Calculated longitudinal speed of sound, Debye temperature and density of crystals of two elements

This table collects 8 crystals of two elements together with their longitudinal speed of sound, Debye temperature and density. The values come from calculations with MACE-MPA-0, run in MACE.

| crystal | structure | longitudinal speed of sound (km/s) | elastic Debye temperature (K) | density (g/cm³) |
|---|---|---|---|---|
| AuPt | P4/mmm | 3.4 | 187 | 19.4 |
| Co2Te3 | R-3 | 3.9 | 258 | 7.9 |
| CuPt | P4/mmm | 4.1 | 280 | 15.5 |
| AuRh3 | Cu3Au type | 4.8 | 342 | 14.0 |
| AgMo | Cmmm | 4.9 | 279 | 10.2 |
| FePd3 | I4/mmm | 4.9 | 340 | 10.6 |
| Zn3N2 | I4/mmm | 5.3 | 336 | 6.2 |
| ZrC | zinc blende | 6.8 | 406 | 5.2 |

The density runs from 5.2 g/cm³ for ZrC up to 19.4 g/cm³ for AuPt. There is a tendency here: a higher longitudinal speed of sound usually goes along with a lower density. AuRh3 and Co2Te3 go against this. With 4.8 km/s, AuRh3 has the higher longitudinal speed of sound (for Co2Te3 it is 3.9 km/s), but the density of AuRh3, 14.0 g/cm³, is higher than that of Co2Te3, 7.9 g/cm³.